Below are the work function and density of states near the Fermi level of 14 films with (001) faces. All values come from PW91 calculations run in SIESTA 5.4.2. Relaxation of the structures had been done with PBEsol before this step.

```
crystal        crystal structure                     film  work function (eV)  DOS within 0.2 eV of the Fermi level (states/eV per atom)
Co2MoB4(001)                Immm                   18.5 Å                 4.8                                                        0.3
FeB(001)                    Pnma                    9.9 Å                 4.6                                                        0.7
CoNiSi2(001)                P2_1                    4.4 Å                 4.6                                                        0.5
Ni2Cu3(001)                 C2/m                   10.6 Å                 4.5                                                        0.9
Cu3Au2(001)                 C2/m                    5.6 Å                 4.5                                                        0.4
Co(001)                      fcc                    5.2 Å                 4.4                                                        1.5
MoB(001)                    Cmcm                    7.7 Å                 4.1                                                        0.7
Ti6Al5Ga(001)               C2/m                   11.8 Å                 3.8                                                        0.9
Mn3Co2O5(001)                  –  11 Å, Co at the surface                 3.8                                                        0.6
Ta2NbC3(001)              I4/mmm                   13.4 Å                 3.6                                                        0.3
ScN(001)               rock salt                   17.9 Å                 3.3                                                        0.0
Nb(001)                        –  10 Å, Nb at the surface                 3.2                                                        1.0
TiNb2(001)                     –  10 Å, Ti at the surface                 2.7                                                        1.3
ZrN(001)               rock salt                   18.2 Å                 2.0                                                        0.3
```

In this table, work function and density of states near the Fermi level show no clear relation to each other. At 1.5 states/eV per atom, the density of states near the Fermi level of Co(001) is the highest in the set, while ScN(001) comes lowest with 0.0 states/eV per atom.